The density, volume per atom and band gap given here for 11 crystals of two elements are results of HSE06 calculations carried out with VASP. Values of the mean atomic mass derive from the formula rather than from the calculations.

| crystal | structure | density (g/cm³) | volume per atom (Å³) | mean atomic mass (u) | band gap (eV) |
|---|---|---|---|---|---|
| K2S | antifluorite | 1.797 | 34.0 | 37 | 3.3 |
| SiO2 | I-42d | 2.224 | 15.0 | 20 | 7.7 |
| CsCl | zinc blende | 2.346 | 59.6 | 84 | 5.5 |
| RbBr | zinc blende | 2.370 | 57.9 | 83 | 5.2 |
| CsI | zinc blende | 2.583 | 83.5 | 130 | 4.6 |
| Si3Ge | P-4m2 | 3.143 | 20.7 | 39 | 1.0 |
| TiAl3 | I4/mmm | 3.420 | 15.6 | 32 | 0.0 |
| BaTe | P6_3/mmc | 4.067 | 54.1 | 132 | 2.6 |
| MoS2 | P6_3/mmc | 4.401 | 20.1 | 53 | 2.0 |
| GaN | zinc blende | 6.120 | 11.4 | 42 | 3.0 |
| SnTe | rock salt | 6.409 | 31.9 | 123 | 0.2 |

Crystals with a larger band gap tend to have a lower density. GaN does not follow this tendency. Compared with Si3Ge, it has the larger band gap (3.0 eV against 1.0 eV), but the higher density (6.120 g/cm³ against 3.143 g/cm³). Among the crystals listed, the density is highest for SnTe at 6.409 g/cm³ and lowest for K2S at 1.797 g/cm³.